## Crystals of three elements: formation energy, mean nearest-neighbour distance and minimum direct gap

The table gives formation energy, mean nearest-neighbour distance and minimum direct gap of 7 crystals of three elements. These are calculated values, obtained with PBEsol in Quantum ESPRESSO.

| crystal | structure | formation energy (eV/atom) | mean nearest-neighbour distance (Å) | minimum direct gap (eV) |
|---|---|---|---|---|
| TiSi5N8 | F-43m | −1.151 | 1.85 | 3.19 |
| TaNbO5 | Pmm2 | −2.805 | 1.89 | 2.60 |
| ScGaN2 | Pmn2_1 | −1.153 | 1.98 | 2.99 |
| YScO3 | cubic perovskite | −3.176 | 2.15 | 2.35 |
| YInN2 | R3m | −0.772 | 2.19 | 0.85 |
| NaTaSe3 | R3c | −0.699 | 2.53 | 0.60 |
| NbRhSn | half-Heusler | −0.506 | 2.66 | 0.91 |

In most cases, a larger mean nearest-neighbour distance goes with a smaller minimum direct gap. An exception: ScGaN2 has a larger mean nearest-neighbour distance than TaNbO5 (1.98 Å, 1.89 Å), but a larger minimum direct gap (2.99 eV, 2.60 eV). The mean nearest-neighbour distance of NbRhSn is the largest in the set (2.66 Å). The mean nearest-neighbour distance of TiSi5N8 is the smallest (1.85 Å).